**Minimum direct gaps of crystals that contain nitrogen**

For 16 crystals that contain nitrogen, we calculated the minimum direct gaps with WC in SIESTA, and the results are gathered in the table below. The crystal structures were not relaxed with the same method. That step had already been done with PBE. The mean atomic mass is not a calculated result. It follows directly from the chemical formula.

| crystal | structure | minimum direct gap (eV) | mean atomic mass (u) |
|---|---|---|---|
| Sc2Al3BN6 | Cm | 2.59 | 22.14 |
| Ti2SiN4 | I-42d | 1.18 | 25.69 |
| Si2GeN4 | Pm | 3.63 | 26.40 |
| Si2GeN4 | P2_1/m | 3.64 | 26.40 |
| ScAl3Ga2N6 | P3m1 | 2.76 | 29.12 |
| Ge2SiN4 | I-42d | 2.42 | 32.77 |
| Sc2Ga3BN6 | Cm | 2.11 | 32.83 |
| AlGa2N3 | P3m1 | 2.19 | 34.74 |
| AlGa2N3 | P-3m1 | 2.27 | 34.74 |
| SiGe5N8 | Pm | 2.24 | 35.95 |
| Ga3AlN4 | Cm | 2.26 | 36.52 |
| Al2GaInN4 | P3m1 | 1.20 | 36.82 |
| Zr2SiN4 | I-42d | 1.45 | 38.08 |
| Si2GeSn3N8 | C2 | 0.95 | 42.64 |
| Sc2In3BN6 | Cm | 1.02 | 44.10 |
| Si2PbN4 | Pm | 0.83 | 45.63 |

Crystals with a higher mean atomic mass mostly have a smaller minimum direct gap, although this is a tendency rather than a strict rule. Not every pair follows this. Although AlGa2N3 (P-3m1) has a higher mean atomic mass than Ti2SiN4 (34.74 u against 25.69 u), its minimum direct gap is larger (2.27 eV against 1.18 eV). The series Sc2Al3BN6 2.59 eV, Sc2Ga3BN6 2.11 eV, Sc2In3BN6 1.02 eV changes only one element, taken from successive rows of one group. The minimum direct gap drops at every step.